### Calculated ionisation energy and band gap of films that contain tellurium

Listed below are 14 films that contain tellurium together with their ionisation energy and band gap. These values were obtained from PBE calculations in GPAW 26.7.0. The calculations were performed on structures that had been relaxed beforehand with r2SCAN.

| crystal | crystal structure | film | ionisation energy (eV) | band gap (eV) |
|---|---|---|---|---|
| MgCd2Te2Se(010) | Cm | 9.0 Å | 5.634 | 1.80 |
| SnPb2Te2Se(100) | Imm2 | 8.9 Å | 4.376 | 0.54 |
| Zn2TeSe(11-20) | R3m | 8.3 Å | 5.412 | 1.75 |
| MgTe(11-20) | wurtzite | 11.5 Å | 5.881 | 2.63 |
| AuTeI(001) | P2_1/c | 14.3 Å | 5.612 | 0.84 |
| ZnCdTe2(11-20) | P3m1 | 6.6 Å | 5.427 | 2.00 |
| ZnCdTeSe(11-20) | R3m | 8.6 Å | 5.468 | 1.50 |
| HgCdTe2(11-20) | R3m | 9.4 Å | 5.056 | 1.04 |
| ZnCd2Te3(100) | Imm2 | 8.9 Å | 5.249 | 1.60 |
| MgHgTeSe(11-20) | R3m | 6.7 Å | 5.290 | 1.46 |
| Tl2CdGeTe4(100) | I-42m | 12.5 Å | 5.272 | 0.82 |
| CdHgTeS(11-20) | P3m1 | 8.7 Å | 5.524 | 1.18 |
| GeSnTe2(010) | Cm | 12.9 Å | 4.693 | 0.66 |
| SnPbTeSe(100) | P4/nmm | 8.8 Å | 4.383 | 0.61 |

As a rule, though not without exceptions, the crystals with the higher ionisation energy are also those with the larger band gap. This does not hold for AuTeI(001) and ZnCd2Te3(100). The ionisation energy is 5.612 eV for AuTeI(001) and 5.249 eV for ZnCd2Te3(100), whereas the band gap is 0.84 eV for AuTeI(001) and 1.60 eV for ZnCd2Te3(100), so that the band gap of AuTeI(001) is smaller. Despite closely similar values of ionisation energy (5.634 eV for MgCd2Te2Se(010), 5.612 eV for AuTeI(001)), the band gap is 1.80 eV for MgCd2Te2Se(010) and 0.84 eV for AuTeI(001). A mean band gap of 0.60 eV is obtained for the 3 crystals that contain tin, against 1.51 eV for all others.